A look at shear modulus, longitudinal speed of sound, transverse speed of sound and Poisson's ratio in crystals that contain carbon

What follows are the calculated shear modulus, longitudinal speed of sound, transverse speed of sound and Poisson's ratio of 11 crystals that contain carbon. The method was PET-MAD-S 1.6, and the program was UPET.

| crystal | structure | shear modulus (GPa) | longitudinal speed of sound (km/s) | transverse speed of sound (km/s) | Poisson's ratio |
|---|---|---|---|---|---|
| TiTaVWC2 | Pm | 106 | 5.9 | 3.1 | 0.30 |
| Nb6Si2CN3 | Amm2 | 92 | 6.8 | 3.6 | 0.30 |
| Nb6SiC2N3 | Amm2 | 127 | 7.4 | 4.1 | 0.28 |
| Si3GeC2 | P3m1 | 81 | 8.2 | 4.6 | 0.27 |
| Nb3W3C5 | Cm | 138 | 6.1 | 3.4 | 0.26 |
| Si4Ge5Sn2C | Cm | 44 | 5.4 | 3.0 | 0.26 |
| Si5Ge2C3 | P3m1 | 77 | 7.8 | 4.5 | 0.26 |
| Ta2W2CN3 | Fmm2 | 180 | 5.8 | 3.4 | 0.24 |
| Si5Ge2C3 | Imm2 | 97 | 8.3 | 5.0 | 0.22 |
| Si7SnC8 | P3m1 | 156 | 10.2 | 6.4 | 0.19 |
| Si5C7 | C2 | 193 | 12.4 | 7.8 | 0.18 |

Crystals with a higher transverse speed of sound tend to have a higher longitudinal speed of sound as well. The tendency does not hold for Ta2W2CN3 and TiTaVWC2. Of the two, Ta2W2CN3 has the higher transverse speed of sound, at 3.4 km/s compared with 3.1 km/s. But its longitudinal speed of sound of 5.8 km/s is lower than the 5.9 km/s of TiTaVWC2. Si5C7 has the highest longitudinal speed of sound in the table. The lowest belongs to Si4Ge5Sn2C.